### Point defects in crystals that contain tellurium and their calculated defect formation energy, outward shift of the neighbours and maximum shift of a host atom

SevenNet 0.13.0 calculations at the SevenNet-l3i5+D3(BJ) level were carried out for 11 point defects in crystals that contain tellurium, and the resulting defect formation energy, outward shift of the neighbours and maximum shift of a host atom are tabulated below.

| crystal | crystal structure | defect | defect formation energy (eV) | mean outward shift of neighbours (Å) | max. shift of a host atom (Å) |
|---|---|---|---|---|---|
| CdTe | wurtzite | Cd-on-Te antisite, cell of 36 atoms | 2.824 | 0.078 | 0.16 |
| ZnCdTeSe | R3m | Zn-on-Te antisite, cell of 28 atoms | 2.427 | −0.204 | 0.32 |
| Ga4TeSe2S | P3m1 | Ga vacancy (site 4 of 4), cell of 31 atoms | 2.196 | −0.237 | 1.08 |
| Cs2TeCl6 | Fm-3m | Te-on-Cl antisite, cell of 36 atoms | 2.167 | −0.240 | 0.24 |
| Bi2Te2Se | R-3m | Bi vacancy, cell of 34 atoms | 1.486 | −0.015 | 0.12 |
| LiSbTe2 | P-3m1 | Sb-on-Te antisite, cell of 36 atoms | 0.779 | −0.020 | 0.10 |
| BiSbTeSe2 | R3m | Sb-on-Te antisite, cell of 35 atoms | 0.735 | −0.057 | 0.10 |
| Zn2TeSe | R3m | Te-on-Se antisite, cell of 28 atoms | 0.453 | 0.123 | 0.13 |
| Sb2Te2Se | Cm | Te-on-Se antisite (6-fold site), cell of 30 atoms | 0.357 | 0.093 | 0.11 |
| Sb6Te5Se4 | Cm | Te-on-Se antisite (site 2 of 4), cell of 30 atoms | 0.309 | 0.094 | 0.12 |
| GaIn3Te2Se2 | P3m1 | In-on-Ga antisite, cell of 32 atoms | −0.012 | 0.127 | 0.17 |

Crystals with a larger outward shift of the neighbours tend to have a lower defect formation energy. Against this trend, the defect formation energy of the Cd-on-Te antisite in CdTe (2.824 eV) is higher than that of the Te-on-Cl antisite in Cs2TeCl6 (2.167 eV), even though the outward shift of the neighbours of the Cd-on-Te antisite in CdTe (0.078 Å) is larger than that of the Te-on-Cl antisite in Cs2TeCl6 (−0.240 Å).

A further exception is given by the Bi vacancy in Bi2Te2Se and the Sb-on-Te antisite in BiSbTeSe2. The outward shift of the neighbours of the Bi vacancy in Bi2Te2Se (−0.015 Å) is larger than that of the Sb-on-Te antisite in BiSbTeSe2 (−0.057 Å), yet the defect formation energy of the Bi vacancy in Bi2Te2Se (1.486 eV) is higher than that of the Sb-on-Te antisite in BiSbTeSe2 (0.735 eV). For the 4 crystals that contain antimony, the defect formation energy averages 0.545 eV, whereas the remaining crystals average 1.649 eV. Among the crystals listed, the Cd-on-Te antisite in CdTe has the highest defect formation energy, at 2.824 eV, and the In-on-Ga antisite in GaIn3Te2Se2 the lowest, at −0.012 eV. The energies listed are for neutral defects, the atoms being exchanged with the pure elements.